Crystals of space group C2/m: calculated formation energy and band gap

For 10 crystals of space group C2/m we calculated the formation energy and band gap with PBEsol+D3(BJ), using SIESTA 5.4.2. The results are collected in the table below.

\begin{tabular}{lrr}
\hline
crystal & formation energy (eV/atom) & band gap (eV) \\
\hline
In2Si2O7 & -2.3853 & 2.7 \\
In2Ge2O7 & -1.7267 & 1.8 \\
Bi4AsTe4Br & -0.2538 & 0.0 \\
CsCu3S2 & -0.5991 & 0.8 \\
Ga2O3 & -1.9900 & 2.1 \\
Bi4AsSe4Br & -0.3561 & 0.0 \\
CsAg3S2 & -0.5458 & 0.5 \\
Al2O3 & -3.1197 & 4.6 \\
ZnCdCl4 & -1.2420 & 3.8 \\
BiSbTe2Se & -0.2553 & 0.0 \\
\hline
\end{tabular}

The table shows an inverse tendency between formation energy and band gap. A higher formation energy mostly comes with a smaller band gap. When ZnCdCl4 and Ga2O3 are compared, the tendency is reversed: ZnCdCl4 has the higher formation energy, -1.2420 eV/atom against -1.9900 eV/atom, yet its band gap is larger, 3.8 eV against 2.1 eV. Averaged over the 3 crystals that contain bismuth, the band gap is 0.0 eV, compared with 2.3 eV for the remaining crystals.